I used VASP 6.6.1 with rSCAN to calculate the minimum direct gaps for 10 crystals that contain tungsten. The table gives the values I obtained. All structures were taken from an earlier relaxation with PBE. I added the mean atomic mass for comparison. It is taken from the formula and is not an output of the calculations.

```
crystal          minimum direct gap (eV)  mean atomic mass (u)
WN2 (P6_3/mmc)                     1.745                  70.6
BaWO4 (I4_1/a)                     4.975                  64.2
WO3 (P4/nmm)                       0.906                  58.0
WO3 (P1)                           3.201                  58.0
WO3 (P6/mmm)                       1.703                  58.0
WO3 (P4/ncc)                       0.902                  58.0
WO3 (ReO3 type)                    2.013                  58.0
W2MoO9 (P4/mmm)                    0.790                  50.6
WMoO6 (Pmma)                       0.391                  47.0
WMoTeO9 (Amm2)                     1.511                  45.9
```

As far as I can see, the mean atomic mass tends to be higher where the minimum direct gap is larger, with some exceptions. An example that breaks the pattern is WO3 (P1) compared with WN2. Its minimum direct gap (3.201 eV) is larger than that of WN2 (1.745 eV), and still its mean atomic mass (58.0 u) is lower than the 70.6 u of WN2. I split the table into the 3 crystals that contain molybdenum and the rest. The first group has a mean minimum direct gap of 0.897 eV, the second one of 2.206 eV. The minimum direct gap ranges from 0.391 eV for WMoO6 to 4.975 eV for BaWO4.